### Calculated formation energy, minimum optical phonon frequency and bulk modulus of crystals of space group Cm

Listed below are 12 crystals of space group Cm together with their formation energy, minimum optical phonon frequency and bulk modulus. Each value comes from a calculation with SevenNet-0 in SevenNet.

| crystal | formation energy (eV/atom) | min. optical phonon at Γ (cm⁻¹) | bulk modulus (GPa) |
|---|---|---|---|
| ZnIn4SiN6 | -0.188 | 92.8 | 132.35 |
| Lu2HfSiO7 | -3.436 | 77.5 | 119.73 |
| Mg3Zn3Cd2O8 | -1.779 | 50.8 | 110.99 |
| Sn4Se3S5 | -0.368 | 35.9 | 28.96 |
| Al2In3BP6 | -0.226 | 40.2 | 72.60 |
| WSiGe | -0.206 | 63.2 | 166.49 |
| Zn5Cd3Se3S5 | -0.699 | 35.8 | 56.91 |
| Cd3Hg3Se2S4 | -0.388 | 18.9 | 47.12 |
| ZrSiC2 | -0.129 | 71.7 | 172.11 |
| Al5Cu4Ag | -0.181 | 63.3 | 103.40 |
| HfSiN2O | -1.842 | 124.5 | 105.44 |
| Ga7As2P3N2 | -0.240 | 60.7 | 66.54 |

In most cases, a higher bulk modulus goes together with a higher minimum optical phonon frequency. Comparing WSiGe with HfSiN2O shows an exception. The bulk modulus of WSiGe is higher (166.49 GPa against 105.44 GPa), while its minimum optical phonon frequency is lower (63.2 cm⁻¹ against 124.5 cm⁻¹). A further exception appears for Mg3Zn3Cd2O8 and Al5Cu4Ag. Although the bulk modulus of Mg3Zn3Cd2O8 (110.99 GPa) is higher than that of Al5Cu4Ag (103.40 GPa), the minimum optical phonon frequency of Mg3Zn3Cd2O8, 50.8 cm⁻¹, is lower than the 63.3 cm⁻¹ found for Al5Cu4Ag. Of the crystals in the table, 3 contain selenium. Their mean bulk modulus is 44.33 GPa, while the remaining crystals average 116.63 GPa.